This table lists the band gaps of 11 crystals that contain cadmium, as calculated with WC in PySCF. The crystal structures had been relaxed with PBE before these calculations. No calculation is involved in the mean atomic mass, which is taken from the formula.

| crystal | mean atomic mass (u) | band gap (eV) |
|---|---|---|
| RbCdCl3 (cubic perovskite) | 61 | 1.5 |
| K2CdSiSe4 (I-4) | 67 | 1.9 |
| ZnCdSeS (Pmm2) | 72 | 0.7 |
| BaCd2P2 (P-3m1) | 85 | 0.5 |
| In2CdSe4 (I-4) | 94 | 0.8 |
| In2CdSe4 (Ama2) | 94 | 0.4 |
| In2CdSe4 (Aem2) | 94 | 0.6 |
| In2CdSe4 (I-42m) | 94 | 0.6 |
| Cs2Cd2I3Cl3 (P-4m2) | 98 | 0.2 |
| Tl2Cd2I3Cl3 (P-4m2) | 112 | 0.7 |
| CdPbTeSe (R3m) | 132 | 0.0 |

Where the mean atomic mass is higher, the band gap tends to be smaller. Tl2Cd2I3Cl3 and BaCd2P2 go against this tendency. The mean atomic mass of Tl2Cd2I3Cl3 is higher (112 u against 85 u), but its band gap is larger (0.7 eV against 0.5 eV). The largest band gap in the table belongs to K2CdSiSe4 (1.9 eV), the smallest to CdPbTeSe (0.0 eV).

Calculations of this kind do not show whether all of these crystals can be made, and some of them exist only on paper.